## Outward shift of the neighbours, gap between filled and empty levels, maximum shift of a host atom and defect formation energy results for sulfur vacancies

All values in this table were calculated with PBE, using the unnamed code. It covers the outward shift of the neighbours, gap between filled and empty levels, maximum shift of a host atom and defect formation energy of 11 sulfur vacancies.

\begin{tabular}{lrrrrrr}
\hline
crystal & crystal structure & defect & mean outward shift of neighbours (Å) & gap between filled and empty levels (eV) & max. shift of a host atom (Å) & defect formation energy (eV) \\
\hline
WMoS4 & – & S vacancy (next to 2 Mo and 1 W), sheet, cell of 35 atoms & -0.010 & 1.068 & 0.09 & 2.7 \\
ZrSO & P4/nmm & S vacancy, cell of 47 atoms & -0.045 & 0.000 & 0.11 & 2.8 \\
Sc4SeS5 & – & S vacancy (site 1 of 5), sheet, cell of 29 atoms & 0.115 & 0.152 & 0.21 & 3.1 \\
NaLuSeS & I4\_1md & S vacancy, cell of 31 atoms & -0.049 & 0.080 & 0.25 & 4.5 \\
ZrSnSe2S2 & – & S vacancy, sheet, cell of 35 atoms & 0.466 & 0.000 & 0.52 & 0.3 \\
SnSeS & – & S vacancy, sheet, cell of 35 atoms & 0.150 & 0.328 & 0.55 & 1.2 \\
MgZn5S6 & Cm & S vacancy (site 4 of 6), cell of 35 atoms & -0.208 & 2.133 & 0.56 & 3.6 \\
ZnS & wurtzite & S vacancy, cell of 35 atoms & -0.242 & 2.005 & 0.56 & 3.6 \\
CdHgS2 & Cm & S vacancy (site 1 of 6), cell of 35 atoms & -0.093 & 1.013 & 0.75 & 1.7 \\
Cu3TeS3Cl & Cm & S vacancy (site 2 of 2), +0.5\% biaxial strain in the (11-20) plane, cell of 31 atoms & 0.379 & 0.747 & 0.77 & 1.0 \\
Al2S3 & Cc & S vacancy (site 1 of 3), cell of 29 atoms & 0.038 & 2.667 & 1.06 & 2.7 \\
\hline
\end{tabular}

The outward shift of the neighbours ranged from -0.242 Å for the S vacancy in ZnS to 0.466 Å for the S vacancy in ZrSnSe2S2. As a rule, where the outward shift of the neighbours was larger, the defect formation energy was lower. The S vacancy in Sc4SeS5 and the S vacancy in CdHgS2 went against this trend. The S vacancy in Sc4SeS5 had the larger outward shift of the neighbours of the two (0.115 Å against -0.093 Å), yet its defect formation energy was higher: 3.1 eV against 1.7 eV. Of the entries, 4 contain selenium. Their mean outward shift of the neighbours was 0.171 Å, against -0.026 Å for the others.

Defect energies were computed for neutral defects, with atoms exchanged against the pure elements.